**Point defects in crystals that contain ruthenium: defect formation energy, maximum shift of a host atom and outward shift of the neighbours**

For 8 point defects in crystals that contain ruthenium, the defect formation energy, maximum shift of a host atom and outward shift of the neighbours listed here come from calculations with PBE, carried out in the unnamed plane-wave code.

```
crystal	crystal structure	defect	defect formation energy (eV)	max. shift of a host atom (Å)	mean outward shift of neighbours (Å)
Ba3LiRu2O9	P6_3/mmc	O vacancy (6-fold site), cell of 29 atoms	2.23	0.31	0.04
BaCuRuAs2	I-4m2	Ru vacancy, cell of 24 atoms	0.29	0.07	0.04
TaRuSb	half-Heusler	Ru-on-Sb antisite, cell of 24 atoms	3.74	0.06	-0.06
ZrRu	CsCl type	Ru vacancy, cell of 31 atoms	0.64	0.05	-0.05
K2RuMoO6	P4/mmm	K vacancy, cell of 29 atoms	2.79	0.04	0.00
Ru2SbP	Pmn2_1	Sb-on-Ru antisite (11-fold site), cell of 32 atoms	1.97	0.50	0.12
KBa3Ru2O9	P6_3/mmc	Ru vacancy, cell of 29 atoms	7.86	0.52	0.34
RuAs2	Pnnm	As-on-Ru antisite, cell of 24 atoms	4.32	0.17	0.14
```

There is a general trend linking the two properties. Crystals whose outward shift of the neighbours is larger mostly have a maximum shift of a host atom that is larger too. The trend does not always hold. The K vacancy in K2RuMoO6 has a larger outward shift of the neighbours than the Ru-on-Sb antisite in TaRuSb (0.00 Å against -0.06 Å), yet its maximum shift of a host atom is smaller: 0.04 Å compared with 0.06 Å. The defect energies assume neutral defects and atoms that are exchanged with the pure elements.